Below are density and mean nearest-neighbour distance of 7 crystals of space group P-6m2. None of the values is measured. They were computed in SIESTA 5.4.2 with vdW-DF-cx. Mean atomic mass is derived from the formula. It is not an output of the calculations.

```
crystal    density (g/cm³)  mean nearest-neighbour distance (Å)  mean atomic mass (u)
InAu2Sb              11.44                                2.823                   158
ZrMoTe2S2             6.33                                2.706                    84
CoW6Mo               17.00                                2.715                   157
Ga2PN                 3.87                                2.112                    46
TiMoTe2S2             5.98                                2.612                    77
HfMoTe2S2             7.50                                2.696                    99
PtW3S8                7.76                                2.429                    84
```

Sorting by mean atomic mass roughly sorts by mean nearest-neighbour distance too. The crystals with a higher mean atomic mass mostly show a larger mean nearest-neighbour distance. The trend fails for HfMoTe2S2 and ZrMoTe2S2. By mean atomic mass, HfMoTe2S2 is ahead: 99 u against 84 u. By mean nearest-neighbour distance, the result is smaller for HfMoTe2S2: 2.696 Å against 2.706 Å. For mean nearest-neighbour distance, InAu2Sb leads with 2.823 Å. Ga2PN comes last with 2.112 Å.

The results do not establish that every crystal can be made. Some exist only on paper.